The table below contains 16 crystals that contain gallium. For each of them it gives the effective electron mass, density and mean nearest-neighbour distance, which were calculated with PBE+D3(BJ) using the unnamed code.

```
crystal              electron mass (mₑ)  density (g/cm³)  mean nearest-neighbour distance (Å)
GaB5P3N3 (Amm2)                    0.18              2.8                                1.617
Li3AlGa2S6 (C2)                    0.23              2.8                                2.326
Al2GaBN4 (P-6m2)                   0.29              3.3                                1.758
GaS (P6_3/mmc)                     0.58              3.9                                2.341
Ga3SeS2 (C2/m)                     0.16              4.3                                2.368
Al2GaIn3Se3S3 (Cm)                 0.18              4.4                                2.487
Al3Ga5Se8 (P3m1)                   0.50              4.5                                2.463
AlGaTeSe (P3m1)                    0.13              4.6                                2.527
Ga8Te2Se3S3 (P3m1)                 0.13              4.8                                2.454
GaInSeS (P-6m2)                    0.13              4.9                                2.509
AlGa3Te2Se2 (P3m1)                 0.11              4.9                                2.517
GaIn3Se3S (Pm)                     0.09              5.2                                2.542
Ga2TeSe (P-6m2)                    0.10              5.3                                2.511
GaInSe2 (R3m)                      0.08              5.3                                2.570
GaTlS2 (P-6m2)                     0.09              5.7                                2.484
Al4Ga2Tl6Se9S3 (Cm)                0.09              5.9                                2.547
```

There is a tendency, with some exceptions, for the density to be lower in crystals where the effective electron mass is larger. Compare Al3Ga5Se8 with GaB5P3N3. Although Al3Ga5Se8 has the larger effective electron mass (0.50 mₑ, against 0.18 mₑ for GaB5P3N3), its density of 4.5 g/cm³ is higher than the 2.8 g/cm³ of GaB5P3N3. The largest effective electron mass in the table belongs to GaS, at 0.58 mₑ. The smallest belongs to GaInSe2, at 0.08 mₑ.